The table covers 9 crystals that contain nitrogen. Their mean nearest-neighbour distance and density were obtained from calculations with r2SCAN+D3(BJ)-ATM in the unnamed plane-wave code. Mean atomic masses are taken from the chemical formula, not calculated.

| crystal | mean nearest-neighbour distance (Å) | mean atomic mass (u) | density (g/cm³) |
|---|---|---|---|
| ScAlIn2N4 (Pmmm) | 2.200 | 44.70 | 6.587 |
| MoN (P6_3mc) | 2.139 | 54.98 | 9.146 |
| Nb4CN3 (P-6m2) | 2.198 | 53.21 | 8.040 |
| In4SbN3 (P-43m) | 2.294 | 77.88 | 6.660 |
| Ga2InN3 (P6_3mc) | 1.967 | 49.38 | 6.482 |
| Ti2N2O (I4/mmm) | 1.881 | 27.95 | 3.313 |
| MgGeN2 (Pna2_1) | 1.906 | 31.24 | 4.453 |
| InN (wurtzite) | 2.156 | 64.41 | 6.908 |
| Ge3Sn3N8 (Imm2) | 1.988 | 49.01 | 7.077 |

MoN marks the upper end of the density range with 9.146 g/cm³, and Ti2N2O the lower end with 3.313 g/cm³. Crystals with a higher density tend to have a higher mean atomic mass as well. Nb4CN3 has a higher density than In4SbN3, 8.040 g/cm³ against 6.660 g/cm³, but a lower mean atomic mass, 53.21 u against 77.88 u. This runs against the trend. The lower density of In4SbN3 relative to Nb4CN3 comes from its volume per atom (19.419 Å³ against 10.989 Å³), which outweighs its higher mean atomic mass. With almost equal densities, 6.587 g/cm³ and 6.660 g/cm³, ScAlIn2N4 and In4SbN3 still differ clearly in mean atomic mass: 44.70 u against 77.88 u.